Longitudinal speed of sound and maximum zone-centre phonon frequency without LO shift across a set of crystals of two elements

These 12 crystals of two elements are listed with their longitudinal speed of sound and maximum zone-centre phonon frequency without LO shift, which we calculated with PET-OMat-S in UPET.

| crystal | longitudinal speed of sound (km/s) | max. phonon at Γ, no LO shift (cm⁻¹) |
|---|---|---|
| Ga12Mo (Im-3) | 1.78 | 196 |
| K4Sb3 (Cmcm) | 2.95 | 163 |
| SmTe (NiAs type) | 3.49 | 140 |
| PtW (P4/nmm) | 4.28 | 197 |
| GaPd2 (P-62m) | 4.38 | 215 |
| AgS3 (Im-3m) | 4.58 | 239 |
| TaIr5 (C2/m) | 5.11 | 171 |
| CoCu (Amm2) | 5.31 | 267 |
| Co5Cu (P2/m) | 5.68 | 277 |
| Zr3N2 (R3m) | 5.95 | 478 |
| NiO (rock salt) | 6.72 | 328 |
| CoSi2 (fluorite) | 7.57 | 342 |

Zr3N2 has the highest maximum zone-centre phonon frequency without LO shift in the table, 478 cm⁻¹, while SmTe has the lowest, 140 cm⁻¹. A higher maximum zone-centre phonon frequency without LO shift usually comes with a higher longitudinal speed of sound here, with some exceptions. Take Ga12Mo and SmTe: the maximum zone-centre phonon frequency without LO shift is higher for Ga12Mo (196 cm⁻¹ against 140 cm⁻¹), but the longitudinal speed of sound is lower (1.78 km/s against 3.49 km/s). Compare PtW with TaIr5 as well. The maximum zone-centre phonon frequency without LO shift is higher for PtW, 197 cm⁻¹ against 171 cm⁻¹, yet the longitudinal speed of sound of PtW is lower: 4.28 km/s against 5.11 km/s for TaIr5. Ga12Mo and PtW match in maximum zone-centre phonon frequency without LO shift, 196 cm⁻¹ to 197 cm⁻¹, yet differ clearly in longitudinal speed of sound, 1.78 km/s to 4.28 km/s.